This table holds mean nearest-neighbour distance and ionisation energy of 15 single layers. None of it is measured. I calculated everything with HSE06+D3 in VASP 6.6.1.

| crystal | mean nearest-neighbour distance (Å) | ionisation energy (eV) |
|---|---|---|
| ZrHf4S10 | 2.5362 | 7.0 |
| Ga2SnI6 | 2.6359 | 6.5 |
| SnS2 | 2.5590 | 7.4 |
| SiS2 | 2.2899 | 7.0 |
| SbSe2 | 2.4889 | 5.5 |
| Mg2Al2Se5 | 2.4516 | 5.4 |
| SbS2 | 2.2803 | 5.2 |
| GeSbTe3 | 2.6484 | 5.2 |
| CaCl2O4 | 1.6815 | 5.8 |
| SiTe2 | 2.5086 | 5.6 |
| InBr3 | 2.6910 | 8.2 |
| ZrS3 | 2.3219 | 6.6 |
| FeSn2C6N6 | 1.3433 | 6.5 |
| V2Pd3S8 | 2.1587 | 7.6 |
| MgCl2 | 2.5012 | 9.2 |

Sorting by ionisation energy gives no clear order in the mean nearest-neighbour distance. 3 crystals contain antimony. Their ionisation energy averages 5.3 eV, against 6.9 eV for the remaining ones.